Calculated band gap and density for crystals of space group Imm2 that contain nitrogen

We calculated band gap and density for 8 crystals of space group Imm2 that contain nitrogen with r2SCAN, using VASP, and put the results in the table below.

```
crystal    band gap (eV)  density (g/cm³)
P3N5                 3.2              3.6
SrGe6N8              3.4              5.2
In3As2N              0.0              6.0
HfTi3NbN5            0.0              7.9
Ga3P2N               0.7              4.7
AlIn2SbN2            0.0              5.9
AlB3As2N2            0.3              3.2
Hf3MoN4              0.0             12.8
```

The range of density runs from 3.2 g/cm³ for AlB3As2N2 up to 12.8 g/cm³ for Hf3MoN4. Crystals with a higher density mostly have a smaller band gap. One exception is SrGe6N8 against AlB3As2N2: SrGe6N8 has the higher density (5.2 g/cm³ versus 3.2 g/cm³), but its band gap is larger, 3.4 eV versus 0.3 eV.

Calculations like these don't tell us whether all of these crystals can actually be made. Some of them exist only on paper.